Work function and density of states near the Fermi level of films with (100) faces

Listed here are 14 films with (100) faces together with their work function and density of states near the Fermi level, which were obtained from rev-vdW-DF2 calculations in CP2K. Prior to computing the properties, each structure was relaxed with PBEsol.

```
crystal,crystal structure,film,work function (eV),DOS within 0.2 eV of the Fermi level (states/eV per atom)
HfGeTe(100),P4/nmm,7.7 Å,4.491,0.263
W2MoSi6(100),C2/m,5.9 Å,5.122,0.453
TiNbSi4(100),Amm2,5.3 Å,4.801,0.684
PtSi(100),–,"8 Å, Si at the surface",5.167,0.362
ScTaB2(100),Pmn2_1,9.4 Å,3.816,0.541
Ti5NbN6(100),C2/m,19.1 Å,3.401,0.433
TaNbN2(100),Imm2,5.9 Å,4.431,0.625
WMo(100),Cmmm,6.3 Å,4.225,1.282
AlSb(100),I-4m2,5.4 Å,4.345,0.321
TiO(100),C2/m,14.1 Å,2.876,0.485
PdPtW(100),Imm2,6.9 Å,5.102,0.763
Cu2GeTe3(100),Imm2,6.4 Å,5.034,0.738
ZrTiSi2(100),Pmn2_1,5.6 Å,4.120,0.542
Ti2BC(100),P2_1/m,4.4 Å,3.475,0.537
```

For these entries, knowing the work function does not allow the density of states near the Fermi level to be judged in any clear way.